Below are Drude plasma energy and minimum optical phonon frequency for 7 crystals of space group P3m1 that contain carbon. All values come from PBEsol calculations run in the unnamed code.

| crystal | Drude plasma energy (eV) | min. optical phonon at Γ (cm⁻¹) |
|---|---|---|
| Ti2VCN2 | 5.2 | 178.67 |
| Zr2VCN2 | 4.4 | 140.91 |
| HfWMoC3 | 5.3 | 72.83 |
| Hf2VCN2 | 4.5 | 101.89 |
| Ti2Ta2CN | 2.9 | 44.42 |
| NbVCO | 3.5 | 175.81 |
| WMoGeC | 4.1 | 157.12 |

The table shows no clear relation between minimum optical phonon frequency and Drude plasma energy. The 4 crystals that contain vanadium have a mean minimum optical phonon frequency of 149.32 cm⁻¹, the others one of 91.46 cm⁻¹.

Not every crystal here is known to exist outside calculations, and this kind of calculation does not show which ones can be made.